Comparing density of states near the Fermi level, mean nearest-neighbour distance and Fermi velocity across crystals that contain molybdenum

For this part of the report we calculated the density of states near the Fermi level, mean nearest-neighbour distance and Fermi velocity of 13 crystals that contain molybdenum using AM05 in SIESTA 5.4.2, and the results are collected in the table.

```
crystal,structure,DOS within 0.2 eV of the Fermi level (states/eV per atom),mean nearest-neighbour distance (Å),mean Fermi velocity (×10⁵ m/s)
CrMoN2,P-3m1,0.64,2.0529,4.601
LiMoO2,R-3m,0.25,2.0722,6.709
VMoN2,P4/mmm,0.81,2.1008,3.970
WMoN,R3m,0.54,2.1422,4.105
WMoN2,Pmm2,0.50,2.1611,5.650
HfMoN2,P4/mmm,0.60,2.1976,5.133
NbMoAs2,P-6m2,0.71,2.6013,3.777
Ti2CuMo,Heusler,0.78,2.6612,3.730
MoAs2,I4/mmm,0.64,2.6715,5.380
Al2Mo,I4/mmm,0.95,2.6739,3.042
TaRuWMo,F-43m,0.76,2.7155,4.019
WMo2,Fmmm,0.53,2.7162,7.822
Ta3Mo,P4/mmm,1.08,2.8044,5.567
```

Ta3Mo comes out with the highest density of states near the Fermi level in the table, 1.08 states/eV per atom, while LiMoO2 has the lowest, 0.25 states/eV per atom. When we compare the Fermi velocity with the density of states near the Fermi level, we see that a higher Fermi velocity usually comes with a lower density of states near the Fermi level. Ta3Mo and NbMoAs2 depart from this pattern. The Fermi velocity is higher for Ta3Mo (5.567 ×10⁵ m/s) than for NbMoAs2 (3.777 ×10⁵ m/s), yet the density of states near the Fermi level of Ta3Mo, at 1.08 states/eV per atom, is higher than the 0.71 states/eV per atom found for NbMoAs2.